I ran r2SCAN calculations in the unnamed code for 16 crystals that contain aluminium, and the table gives their minimum optical phonon frequency, formation energy and maximum zone-centre phonon frequency without LO shift.

| crystal | min. optical phonon at Γ (cm⁻¹) | formation energy (eV/atom) | max. phonon at Γ, no LO shift (cm⁻¹) |
|---|---|---|---|
| NbAlO4 (Pbcn) | 90.72 | -3.076 | 857.45 |
| Al3Ga2InN6 (P3m1) | 69.99 | -0.983 | 838.20 |
| AlGa2In3N6 (P3m1) | 52.79 | -0.437 | 767.22 |
| ScAl3O6 (R3) | 246.19 | -3.396 | 732.29 |
| Al2W4CN (P-3m1) | 29.60 | -0.003 | 722.82 |
| InAlN2 (P4/mmm) | -146.03 | -0.385 | 654.82 |
| Al4SbAsP2 (Pm) | 64.16 | -0.533 | 421.37 |
| Al2Au2SeS3 (C2) | 37.73 | -0.714 | 418.19 |
| ZnAlAsS (R3m) | 74.43 | -0.813 | 409.76 |
| Al6Ru (R-3) | 148.38 | -0.297 | 402.92 |
| AlGaIn2Se4 (I-42m) | -47.34 | -0.690 | 374.47 |
| TaAl2Rh (P4/mmm) | 110.75 | -0.513 | 365.88 |
| TaAl4W (P4/mmm) | 109.14 | -0.033 | 356.52 |
| TiAlPt2 (P4/mmm) | 81.36 | -1.027 | 336.00 |
| AlCu2Ag (P-3m1) | 68.92 | -0.006 | 323.16 |
| Cs2AlCuI6 (Fm-3m) | -52.02 | -1.126 | 200.27 |

There is no clear trend linking the formation energy to the maximum zone-centre phonon frequency without LO shift in these results. In this set, Al2W4CN has the highest formation energy and ScAl3O6 the lowest formation energy, with values of -0.003 eV/atom and -3.396 eV/atom.

In the phonon table, I list imaginary frequencies as negative numbers. A negative entry therefore means that the structure is not stable in this form.